### Crystals that contain bromine: bulk modulus and elastic constant C44

Below are bulk modulus and elastic constant C44 for 6 crystals that contain bromine, as obtained from calculations with PBE+D3(BJ) in SIESTA 5.4.2.

```
crystal,structure,bulk modulus (GPa),C44 (GPa)
Rb3BrCl2,P-6m2,16.04,10
Li2CuBr3,P-3m1,38.54,19
KBr,rock salt,17.95,5
LiBr,rock salt,32.30,23
Cs3BrCl2,P-6m2,14.09,9
KSr2AsBr2,P-6m2,26.85,14
```

The data show a tendency for elastic constant C44 to increase with bulk modulus: entries with a higher bulk modulus mostly have a higher elastic constant C44. The tendency does not hold for Li2CuBr3 compared with LiBr. With bulk modulus values of 38.54 GPa and 32.30 GPa, their elastic constants C44 are 19 GPa and 23 GPa, so the elastic constant C44 of Li2CuBr3 is lower. The bulk modulus ranges from 14.09 GPa for Cs3BrCl2 to 38.54 GPa for Li2CuBr3.